Calculated minimum direct gap and electron affinity of films that contain chlorine

I calculated the minimum direct gap and electron affinity of 15 films that contain chlorine with PBE, using VASP 6.6.1, and put the results in the table below.

| crystal | crystal structure | film | minimum direct gap (eV) | electron affinity (eV) |
|---|---|---|---|---|
| Li3AgBrCl3(100) | I4mm | 10.3 Å | 3.34 | 3.197 |
| K2PtCl6(111) | Fm-3m | 17.3 Å | 1.89 | 4.806 |
| Tl2SnCl6(111) | Fm-3m | 11.9 Å | 2.63 | 4.722 |
| ZnCl2(110) | I-42d | 6.2 Å | 3.89 | 3.749 |
| Cs2BrCl(10-10) | R-3m | 4.4 Å | 3.33 | 1.820 |
| CsNaCl2(11-20) | R-3m | 11.1 Å | 4.16 | 1.441 |
| BaCl2(110) | fluorite | 12.9 Å | 4.74 | 1.382 |
| YClO(100) | P4/nmm | 7.8 Å | 4.73 | 1.769 |
| Sr3Hg2PbCl12(11-20) | – | 8 Å, Hg at the surface | 2.34 | 4.099 |
| CsTlBrCl(110) | P4mm | 3.4 Å | 3.23 | 1.980 |
| KSClO3(001) | – | 7 Å, S at the surface | 2.16 | 3.910 |
| Na5I2Cl3(100) | C2/m | 12.3 Å | 3.71 | 2.970 |
| PbSbClO2(100) | Cmcm | 11.4 Å | 1.84 | 4.265 |
| Mg2ClF3(100) | – | 9 Å, Cl at the surface | 3.37 | 3.885 |
| KCdCl3(010) | Pnma | 8.1 Å | 3.67 | 3.475 |

I see a tendency for a larger electron affinity to come with a smaller minimum direct gap, with a few entries that don't follow it. It doesn't hold for every pair. For ZnCl2(110) I get an electron affinity of 3.749 eV and a minimum direct gap of 3.89 eV, for Cs2BrCl(10-10) an electron affinity of 1.820 eV and a minimum direct gap of 3.33 eV, so ZnCl2(110) has the larger electron affinity but its minimum direct gap is larger. I also see this with Mg2ClF3(100) compared to CsTlBrCl(110). The electron affinity of Mg2ClF3(100) is larger, 3.885 eV against 1.980 eV, while its minimum direct gap is larger, 3.37 eV against 3.23 eV. KSClO3(001) and Mg2ClF3(100) are a good example that a similar electron affinity doesn't mean a similar minimum direct gap. The electron affinity values are 3.910 eV and 3.885 eV, the minimum direct gap values 2.16 eV and 3.37 eV. The minimum direct gap ranges from 1.84 eV for PbSbClO2(100) up to 4.74 eV for BaCl2(110). The mean minimum direct gap is 2.57 eV among the 3 crystals that contain potassium, against 3.44 eV among those that don't.